**Summary of outward shift of the neighbours, defect formation energy and maximum shift of a host atom across point defects in crystals that contain cobalt**

The table lists outward shift of the neighbours, defect formation energy and maximum shift of a host atom for 8 point defects in crystals that contain cobalt, calculated with PET-OMat-S in UPET.

| crystal | crystal structure | defect | mean outward shift of neighbours (Å) | defect formation energy (eV) | max. shift of a host atom (Å) |
|---|---|---|---|---|---|
| Nb4CoP | P4/mcc | P vacancy, cell of 23 atoms | -0.046 | 2.9 | 0.15 |
| CoP3 | Im-3 | P-on-Co antisite, cell of 32 atoms | 0.122 | 3.8 | 0.13 |
| Ti2NbAlCo8 | Pmm2 | Nb-on-Ti antisite (next to 12 Co, 2 Nb and 2 Ti), cell of 24 atoms | 0.009 | 0.5 | 0.02 |
| Co2NiS4 | spinel | S-on-Ni antisite, cell of 28 atoms | 0.200 | 2.6 | 0.22 |
| MnFe2Co6Si3 | I4/mmm | Mn-on-Co antisite (next to 2 Fe, 2 Mn and 4 Si), cell of 24 atoms | -0.009 | 0.1 | 0.01 |
| GaFe3Co4 | P4/mmm | Ga-on-Co antisite, cell of 32 atoms | 0.027 | 0.6 | 0.09 |
| TaNbCo6 | P4/mmm | Nb-on-Ta antisite, cell of 32 atoms | 0.001 | 0.4 | 0.00 |
| Ti2CoNi3Si6 | Amm2 | Ni-on-Si antisite (next to 2 Co, 2 Ni, 4 Si and 2 Ti), cell of 24 atoms | -0.019 | 1.1 | 0.18 |

In most cases a larger maximum shift of a host atom comes with a higher defect formation energy. Not every pair follows this. For the S-on-Ni antisite in Co2NiS4 the maximum shift of a host atom is 0.22 Å, for the P-on-Co antisite in CoP3 it is 0.13 Å, yet the defect formation energy of the S-on-Ni antisite in Co2NiS4, at 2.6 eV, is lower than the 3.8 eV of the P-on-Co antisite in CoP3. The S-on-Ni antisite in Co2NiS4 has the largest maximum shift of a host atom (0.22 Å), the Nb-on-Ta antisite in TaNbCo6 the smallest (0.00 Å). Neutral defects only, with the pure elements as the source and sink of atoms.